### Calculated outward shift of the neighbours and maximum shift of a host atom across tellurium vacancies

Here are 9 tellurium vacancies with their outward shift of the neighbours and maximum shift of a host atom. None of these numbers were measured. They come from PBEsol calculations run in the unnamed code.

```
crystal     crystal structure                                                defect  mean outward shift of neighbours (Å)  max. shift of a host atom (Å)
La2SbTe3               P4/nmm            Te vacancy (site 3 of 3), cell of 23 atoms                                  0.05                            0.2
PtTe2               CdI2 type                          Te vacancy, cell of 26 atoms                                  0.12                            0.2
Ge2BiSbTe5                 Cm            Te vacancy (site 2 of 5), cell of 35 atoms                                 −0.09                            0.4
Hg4TeS3                 P-43m                          Te vacancy, cell of 31 atoms                                 −0.51                            0.9
AlCd2AgTe4               Pmm2  Te vacancy (next to 2 Al and 2 Cd), cell of 31 atoms                                 −0.15                            0.9
ZnTe              zinc blende                          Te vacancy, cell of 31 atoms                                 −0.12                            1.1
MgZn4Te5                  R3m            Te vacancy (site 4 of 5), cell of 29 atoms                                 −0.03                            1.2
Zn2CdTe2S                  Cm  Te vacancy (next to 1 Cd and 3 Zn), cell of 35 atoms                                 −0.17                            1.4
TlAgTe                   Pnma                          Te vacancy, cell of 23 atoms                                 −0.91                            2.5
```

As a rule, the outward shift of the neighbours goes down as the maximum shift of a host atom goes up. It is a tendency, not a law. The Te vacancy in MgZn4Te5 and the Te vacancy in Hg4TeS3 go against the trend. The maximum shift of a host atom is 1.2 Å for the Te vacancy in MgZn4Te5 and 0.9 Å for the Te vacancy in Hg4TeS3. But the outward shift of the neighbours is −0.03 Å for the Te vacancy in MgZn4Te5 and −0.51 Å for the Te vacancy in Hg4TeS3, so it is larger for the Te vacancy in MgZn4Te5. The outward shift of the neighbours ranges from −0.91 Å for the Te vacancy in TlAgTe up to 0.12 Å for the Te vacancy in PtTe2.